I calculated the lattice parameters a of 6 crystals with the rock-salt structure that contain sulfur with BLYP in VASP and list the results in the table below. I list the mean atomic mass for reference. It follows from the chemical formula rather than from the calculations.

| crystal | mean atomic mass (u) | a (Å) |
|---|---|---|
| MgS | 28 | 5.28 |
| ScS | 39 | 5.31 |
| ZrS | 62 | 5.33 |
| CdS | 72 | 5.58 |
| BaS | 85 | 6.56 |
| PbS | 120 | 6.14 |

In terms of lattice parameter a, BaS (6.56 Å) and MgS (5.28 Å) mark the two ends of the set. As a rule, though not without exceptions, the crystals with a higher mean atomic mass are also those whose lattice parameter a is larger. An exception: PbS has a higher mean atomic mass than BaS (120 u against 85 u), yet its lattice parameter a of 6.14 Å is smaller than the 6.56 Å of BaS.